Calculated with PBE in CP2K 2026.2, the effective electron masses of 12 crystals of space group Cmm2 are collected in the table below. No calculation is behind the mean atomic mass. It is fixed by the formula.

```
crystal     mean atomic mass (u)  electron mass (mₑ)
Hf2GeSnO8                   56.4                0.39
SiGeSn2O8                   38.8                0.19
SrZrAg2Te4                 113.1                0.52
SrZrAg2S4                   65.4                0.56
HfSiGeSnO8                  43.8                0.31
SrZrAg2Se4                  88.8                0.34
NbAu3Se2S2                 113.2                0.22
Hf2SiGeO8                   48.8                0.53
Cu2Ag2SO                    65.1                0.60
Si2GeSnO8                   31.3                0.27
Hf2SiSnO8                   52.6                0.44
Al2In2SbP3                  62.3                0.11
```

There is no evident trend linking mean atomic mass to effective electron mass in the data below. Whether every crystal listed here can actually be made is not something these calculations establish. Some of them exist only on paper.